Calculated band gap on the k-point mesh and net spin moment per atom of crystals of space group F-43m that contain fluorine

For this exercise, 8 crystals of space group F-43m that contain fluorine were calculated with r2SCAN in VASP 6.6.1, and the table gives their band gap on the k-point mesh and net spin moment per atom. Before these calculations, the structures were relaxed with a different method, PBE+U. A gap below 0.1 eV counts as zero. The mean atomic mass is not a result of the calculations. It follows directly from the chemical formula.

| crystal | gap on the k-point mesh (eV) | mean atomic mass (u) | net moment per atom (μB) |
|---|---|---|---|
| MnCu4F7 | 0.0 | 37 | 0.33 |
| NiCu4F7 | 0.0 | 37 | 0.25 |
| Tl4NiF7 | 0.0 | 84 | 0.08 |
| FeCu4F7 | 0.6 | 37 | 0.00 |
| FeAg4F7 | 1.3 | 52 | 0.00 |
| Li4FeF7 | 2.9 | 18 | 0.00 |
| Na4FeF7 | 3.0 | 23 | 0.42 |
| Na4CrF7 | 3.1 | 23 | 0.25 |

Comparing the net spin moment per atom and the mean atomic mass column, we find no clear trend between them.